**Point defects in crystals that contain oxygen: maximum shift of a host atom and gap between filled and empty levels**

We calculated the maximum shift of a host atom and gap between filled and empty levels of 14 point defects in crystals that contain oxygen with PBE. The calculations were run in the unnamed code. The results are in the table.

```json
[
  {"crystal": "MgZn3O4", "crystal structure": "Pm-3m", "defect": "Mg-on-Zn antisite, cell of 32 atoms", "max. shift of a host atom (Å)": 0.03, "gap between filled and empty levels (eV)": 1.2},
  {"crystal": "ScAgO2", "crystal structure": "P6_3/mmc", "defect": "Sc vacancy, cell of 31 atoms", "max. shift of a host atom (Å)": 0.20, "gap between filled and empty levels (eV)": 0.0},
  {"crystal": "Na6CuAuO4", "crystal structure": "Cmmm", "defect": "Na vacancy (site 3 of 4), cell of 47 atoms", "max. shift of a host atom (Å)": 0.41, "gap between filled and empty levels (eV)": 0.0},
  {"crystal": "TiO2", "crystal structure": "C2/m", "defect": "O vacancy (site 4 of 4), cell of 35 atoms", "max. shift of a host atom (Å)": 0.10, "gap between filled and empty levels (eV)": 0.5},
  {"crystal": "MgZnCdO3", "crystal structure": "P3m1", "defect": "Li interstitial, cell of 25 atoms", "max. shift of a host atom (Å)": 0.39, "gap between filled and empty levels (eV)": 0.0},
  {"crystal": "ZrTi2Pb3O9", "crystal structure": "P4mm", "defect": "Pb-on-Ti antisite (site 1 of 2), cell of 30 atoms", "max. shift of a host atom (Å)": 0.41, "gap between filled and empty levels (eV)": 1.5},
  {"crystal": "ZnSiO3", "crystal structure": "R-3", "defect": "Si-on-Zn antisite, cell of 40 atoms", "max. shift of a host atom (Å)": 0.21, "gap between filled and empty levels (eV)": 1.3},
  {"crystal": "ZrHfSi2O8", "crystal structure": "I-4", "defect": "Zr vacancy, cell of 59 atoms", "max. shift of a host atom (Å)": 0.32, "gap between filled and empty levels (eV)": 0.2},
  {"crystal": "MgTi2GeO6", "crystal structure": "R3", "defect": "Mg vacancy, cell of 39 atoms", "max. shift of a host atom (Å)": 0.45, "gap between filled and empty levels (eV)": 1.3},
  {"crystal": "LaYTa2O8", "crystal structure": "C2", "defect": "Cu interstitial, cell of 25 atoms", "max. shift of a host atom (Å)": 0.21, "gap between filled and empty levels (eV)": 0.1},
  {"crystal": "SiO2", "crystal structure": "C222_1", "defect": "O vacancy (site 2 of 3), cell of 35 atoms", "max. shift of a host atom (Å)": 0.88, "gap between filled and empty levels (eV)": 5.3},
  {"crystal": "Li2Mn3CdO8", "crystal structure": "R-3m", "defect": "Li vacancy, cell of 27 atoms", "max. shift of a host atom (Å)": 1.44, "gap between filled and empty levels (eV)": 0.0},
  {"crystal": "Ba3Zr2O7", "crystal structure": "I4/mmm", "defect": "Zr vacancy, cell of 23 atoms", "max. shift of a host atom (Å)": 0.29, "gap between filled and empty levels (eV)": 0.0},
  {"crystal": "AlGaO3", "crystal structure": "R32", "defect": "Ga vacancy, cell of 39 atoms", "max. shift of a host atom (Å)": 0.36, "gap between filled and empty levels (eV)": 0.0}
]
```

Looking at the maximum shift of a host atom and the gap between filled and empty levels together, we find no clear relation between them. The maximum shift of a host atom is largest for the Li vacancy in Li2Mn3CdO8, at 1.44 Å. It is smallest for the Mg-on-Zn antisite in MgZn3O4, at 0.03 Å.